Listed here are 10 point defects in crystals that contain silicon with their gap between filled and empty levels and maximum atomic spin moment. The values were calculated with PBEsol+D3(BJ), using SIESTA. The geometries were taken from an earlier relaxation with PBE.

```
crystal     crystal structure                                                                 defect  gap between filled and empty levels (eV)  max. spin moment of an atom (μB)
Si5GeN8                    Pm                                              O-doped, cell of 28 atoms                                     0.204                              0.40
SiGeN2O                    Cm  Ge vacancy, −1.5% biaxial strain in the (001) plane, cell of 34 atoms                                     0.323                              0.76
SiO2                       C2                                              B-doped, cell of 24 atoms                                     0.347                              0.46
Li4SiO4                   P-1                                              N-doped, cell of 36 atoms                                     0.297                              0.65
Mg2SiSnN4                  C2                                             Bi-doped, cell of 32 atoms                                     0.000                              0.25
Mg2SiGeN4                  Pc                                             Bi-doped, cell of 32 atoms                                     0.091                              0.28
Si3N4                   I-43d                                              C-doped, cell of 28 atoms                                     0.745                              0.49
Mg4Si3SnN8                 C2                                             Al-doped, cell of 32 atoms                                     0.000                              0.09
Si2SnO6                    C2                                             Ga-doped, cell of 36 atoms                                     0.000                              0.15
Al2Ga2SiO8                 Cm                                             Zn-doped, cell of 26 atoms                                     0.000                              0.20
```

There is a general tendency for the gap between filled and empty levels to be larger in crystals with a larger maximum atomic spin moment. The tendency does not hold for the Ge vacancy in SiGeN2O and C-doped Si3N4. With a maximum atomic spin moment of 0.76 μB, the Ge vacancy in SiGeN2O exceeds C-doped Si3N4 (0.49 μB), while its gap between filled and empty levels of 0.323 eV is smaller than the 0.745 eV of C-doped Si3N4. Averaged over the 3 crystals that contain tin, the gap between filled and empty levels is 0.000 eV. The remaining crystals average 0.287 eV.